Computed mean nearest-neighbour distance and formation energy for a set of crystals that contain hafnium

Using SevenNet with SevenNet-l3i5, we calculated the mean nearest-neighbour distance and formation energy of 11 crystals that contain hafnium. The table summarizes the values. The mean atomic mass is taken from the formula of each crystal and was not calculated.

| crystal | structure | mean nearest-neighbour distance (Å) | formation energy (eV/atom) | mean atomic mass (u) |
|---|---|---|---|---|
| HfGe2SnO8 | I-4 | 1.8512 | −2.05 | 47.54 |
| Li8HfO6 | R-3 | 1.9565 | −2.23 | 22.00 |
| SrHfAl2O6 | R32 | 1.9667 | −3.00 | 41.61 |
| HfPbO3 | I4/m | 2.0349 | −2.52 | 86.74 |
| ZrHf2SnO8 | Cmmm | 2.0979 | −2.99 | 57.91 |
| CaHf4Zn2SnO12 | Immm | 2.1156 | −2.75 | 59.77 |
| ZrHfSn2Pb4O12 | Amm2 | 2.1547 | −1.94 | 76.40 |
| HfTiCN | R3m | 2.2090 | −1.39 | 63.09 |
| Hf2NbN3 | P-3m1 | 2.2340 | −1.51 | 81.98 |
| HfTiSbP | P3m1 | 2.5958 | −0.97 | 94.77 |
| Zr2HfTaMo2 | Imm2 | 2.8596 | 0.10 | 122.30 |

The mean nearest-neighbour distance and the formation energy mostly move in the same direction. A crystal with a larger mean nearest-neighbour distance usually also has a higher formation energy. One exception: ZrHf2SnO8 has a larger mean nearest-neighbour distance than HfGe2SnO8 (2.0979 Å against 1.8512 Å), while the formation energy of ZrHf2SnO8 is lower (−2.99 eV/atom against −2.05 eV/atom). Of the crystals in the table, Zr2HfTaMo2 has the highest formation energy, at 0.10 eV/atom, and SrHfAl2O6 has the lowest, at −3.00 eV/atom.